A survey of work function and density of states near the Fermi level in films with (100) faces that contain arsenic

The 13 films with (100) faces that contain arsenic in the table below are compared by their work function and density of states near the Fermi level. Every entry is a calculated value, obtained with PBEsol as implemented in Quantum ESPRESSO 7.5.

\begin{tabular}{lrrrr}
\hline
crystal & crystal structure & film & work function (eV) & DOS within 0.2 eV of the Fermi level (states/eV per atom) \\
\hline
NbSiAs(100) & – & 10 Å, As at the surface & 4.508 & 0.405 \\
Nb3Si3SnAs2(100) & – & 10 Å, Sn at the surface & 4.473 & 0.501 \\
ZrCuSiAs(100) & P4/nmm & 9.1 Å & 4.560 & 0.403 \\
Nb2SbAsP2(100) & – & 8 Å, Sb at the surface & 3.928 & 0.471 \\
Nb2SiAsP2(100) & – & 8 Å, Si at the surface & 4.048 & 0.452 \\
Nb3Si3GeAs2(100) & – & 10 Å, Ge at the surface & 4.558 & 0.550 \\
MnAs(100) & Pnma & 8.1 Å & 4.897 & 0.610 \\
CdCoAs(100) & P4/nmm & 4.0 Å & 4.517 & 0.973 \\
BaNbMnAs2(100) & I-4m2 & 4.0 Å & 4.031 & 0.517 \\
CaPd2SbAs(100) & – & 9 Å, Sb at the surface & 4.260 & 0.508 \\
NbWSi2As2(100) & – & 8 Å, As at the surface & 4.756 & 0.512 \\
Ta2AsP(100) & Imm2 & 6.7 Å & 4.824 & 0.466 \\
BaCoNiAs2(100) & I-4m2 & 7.9 Å & 3.576 & 0.669 \\
\hline
\end{tabular}

The density of states near the Fermi level ranges from 0.403 states/eV per atom for ZrCuSiAs(100) to 0.973 states/eV per atom for CdCoAs(100). Within this set, density of states near the Fermi level and work function vary without an evident link.

The 6 crystals that contain silicon have a mean density of states near the Fermi level of 0.471 states/eV per atom, the others one of 0.602 states/eV per atom. Similar densities of states near the Fermi level of 0.471 states/eV per atom and 0.466 states/eV per atom conceal a clear difference in work function between Nb2SbAsP2(100) and Ta2AsP(100): 3.928 eV compared with 4.824 eV.